Calculated maximum gap near the Fermi level, substitution energy and change in volume per atom for point defects in crystals that contain silicon

The table below lists the maximum gap near the Fermi level, substitution energy and change in volume per atom of 12 point defects in crystals that contain silicon, calculated with PBEsol in the unnamed code.

\begin{tabular}{lrrrrr}
\hline
crystal & crystal structure & defect & max. gap near the Fermi level (eV) & substitution energy (eV) & change in volume (\%) \\
\hline
Si3N4 & P31c & Se-doped, cell of 28 atoms & 2.37 & 7.554 & 3.02 \\
Si3GeO8 & Cmmm & N-doped, cell of 48 atoms & 3.20 & 4.624 & 0.41 \\
CdSiP2 & I-42d & Ge-doped, cell of 40 atoms & 0.67 & 1.591 & 0.14 \\
SiC & P6\_3mc & N-doped, cell of 32 atoms & 1.37 & -0.265 & -0.53 \\
ZnSiO3 & Imm2 & N-doped, cell of 50 atoms & 1.69 & 4.258 & 0.35 \\
CaFe2Si4O12 & C2 & N-doped, cell of 38 atoms & 0.25 & 3.997 & -2.26 \\
SiO2 & P4\_12\_12 & Zn-doped, cell of 24 atoms & 5.08 & 9.302 & 2.14 \\
MgZnSi2O6 & R3 & V-doped, cell of 40 atoms & 2.29 & 1.747 & 1.53 \\
TiSiC2 & R3m & Hf-doped, −1\% biaxial strain in the (0001) plane, cell of 64 atoms & 1.16 & 0.345 & 0.40 \\
CdSiAs2 & I-42d & Ga-doped, cell of 40 atoms & 0.45 & 0.600 & -0.08 \\
SiGe5N8 & Cc & C-doped, cell of 28 atoms & 1.55 & 3.114 & 0.79 \\
SiGe3O8 & C2 & Al-doped, cell of 24 atoms & 3.89 & -0.758 & 2.70 \\
\hline
\end{tabular}

Of all entries, Se-doped Si3N4 has the largest change in volume per atom, at 3.02 %, while N-doped CaFe2Si4O12 has the smallest change in volume per atom, at -2.26 %. On the whole, change in volume per atom increases along with maximum gap near the Fermi level: where the maximum gap near the Fermi level is larger, the change in volume per atom is usually larger too. Exceptions exist, such as N-doped Si3GeO8 compared with V-doped MgZnSi2O6. The maximum gap near the Fermi level of N-doped Si3GeO8 (3.20 eV) is larger than that of V-doped MgZnSi2O6 (2.29 eV), but its change in volume per atom (0.41 %) is smaller than 1.53 %.

All defects are taken as neutral, with energies given relative to the pure elements as the source and sink of atoms.